**Calculated lattice parameter a, elastic constant C33, c-axis Drude plasma energy and elastic constant C44 for crystals of space group I4/mmm that contain nitrogen**

Below are the lattice parameter a, elastic constant C33, c-axis Drude plasma energy and elastic constant C44 of 7 crystals of space group I4/mmm that contain nitrogen. They were calculated with VASP 6.6.1, using PBEsol.

```
crystal    a (Å)  C33 (GPa)  c-axis Drude plasma energy (eV)  C44 (GPa)
Ti2MoCN2  3.0062      623.9                             3.08        144
Ti2NbCN2  3.0463      684.2                             4.26        167
Hf2TiN3   3.1237      581.8                             4.31        130
Zr3C2N    3.2761      530.2                             5.24        167
Zr2TiN3   3.1579      549.5                             5.70        130
HfTi2CN2  3.1011      644.2                             6.56        178
Nb3CN2    3.1129      706.4                             7.43        114
```

The highest elastic constant C33 was found for Nb3CN2, at 706.4 GPa. The lowest elastic constant C33 belonged to Zr3C2N, at 530.2 GPa. A larger lattice parameter a generally went together with a lower elastic constant C33. Against this tendency, the elastic constant C33 of Nb3CN2 (706.4 GPa) was higher than that of Ti2MoCN2 (623.9 GPa), even though its lattice parameter a was larger (3.1129 Å against 3.0062 Å).